The entries in the table are the band gap and density of 9 crystals of space group P6_3mc, computed with r2SCAN in VASP 6.6.1.

```
crystal  band gap (eV)  density (g/cm³)
VSbC2             0.00              5.9
LiScGe            0.00              4.0
NbSbC2            0.00              5.1
KSnP              1.19              3.5
TaSbC2            0.00              6.9
SrSnS3            0.55              3.9
MgO               4.32              2.8
LuScOs4           0.00             16.0
GeSn3C2           0.00              6.3
```

If the crystals are compared in pairs, the one with the larger band gap mostly has the lower density. Exchanging one element for its heavier neighbours in the same group gives no steady trend in the density, as VSbC2 5.9 g/cm³, NbSbC2 5.1 g/cm³, TaSbC2 6.9 g/cm³ shows. The density ranges from 2.8 g/cm³ for MgO to 16.0 g/cm³ for LuScOs4.